## Crystals of space group P4mm: mean nearest-neighbour distance, density and net spin moment per atom

Given below: mean nearest-neighbour distance, density and net spin moment per atom of 10 crystals of space group P4mm. All values were calculated with PBE, using the unnamed plane-wave code.

```
crystal      mean nearest-neighbour distance (Å)  density (g/cm³)  net moment per atom (μB)
Fe5CoPd3Rh                                 2.599            9.477                      1.79
Co3NiPtSi5                                 2.447            8.136                      0.16
MnBiSO2                                    2.147            6.643                      0.80
TiCo2Pd                                    2.534            8.475                      0.88
HfRuPb2O6                                  2.134            9.624                      0.18
NbCr2RuN2                                  2.012            8.239                      0.09
Co2PdPt                                    2.659           12.966                      1.12
Hf2Co3Pt3B2                                2.178           14.075                      0.06
Co2CuAg                                    2.499            9.251                      0.80
NiBiSO2                                    2.095            7.112                      0.10
```

The mean nearest-neighbour distance tends to be larger where the net spin moment per atom is larger. Counterexample: MnBiSO2 and Co3NiPtSi5. Net spin moment per atom: 0.80 μB and 0.16 μB. Mean nearest-neighbour distance: 2.147 Å and 2.447 Å. So MnBiSO2 has the larger net spin moment per atom and yet the smaller mean nearest-neighbour distance.